# Calculated volume per atom and density of crystals that contain silicon

For this exercise we took 15 crystals that contain silicon and calculated their volume per atom and density with r2SCAN+rVV10, using the unnamed code. The results are in the table. We did not calculate the mean atomic mass. It came straight from the formula of each crystal. We should add that not every crystal in this list is known to be makeable. Calculations like ours do not show this, and some of the crystals exist only on paper.

```
crystal,volume per atom (Å³),density (g/cm³),mean atomic mass (u)
Co3Si (P6_3/mmc),10.06,8.46,51.22
Ni3Si (Cu3Au type),10.32,8.22,51.04
SiGe3Sn4O16 (Imm2),10.44,6.47,40.70
Ni3IrSi4 (R3),11.63,8.58,60.08
CrMoSi4 (C2/m),12.48,5.77,43.38
FeNiSi4 (R-3m),12.68,4.95,37.81
RuSi (P2_13),12.93,8.29,64.58
NiPdSi2 (Pmn2_1),13.31,6.90,55.32
NiRuSi4 (P4/mmm),13.79,5.46,45.35
TiSi3SnC3 (P3m1),13.86,4.29,35.86
Pd2SiGeS6 (Cm),21.08,3.99,50.59
MgSiAs2 (I-42d),23.20,3.62,50.56
Si7Sn3 (R3m),24.08,3.81,55.27
SiSnTe (P4/nmm),25.01,6.07,91.46
SiGeSn (C2/m),25.20,4.82,73.14
```

The volume per atom was largest for SiGeSn at 25.20 Å³ and smallest for Co3Si at 10.06 Å³. As a rule, a larger volume per atom went along with a lower density in this table. The rule was a tendency, and it had exceptions. Not all crystals followed this. Compared with TiSi3SnC3, SiSnTe had a larger volume per atom, 25.01 Å³ against 13.86 Å³, and still a higher density, 6.07 g/cm³ against 4.29 g/cm³. At first it may seem odd that SiSnTe was denser than TiSi3SnC3 while taking up more volume per atom. The explanation was the mass of its atoms, which averaged 91.46 u, against 35.86 u for TiSi3SnC3. Density is mean atomic mass divided by volume per atom, and here the mass won. We compared FeNiSi4 and RuSi, which had nearly the same volume per atom: 12.68 Å³ and 12.93 Å³. Their density came out clearly different, at 4.95 g/cm³ and 8.29 g/cm³.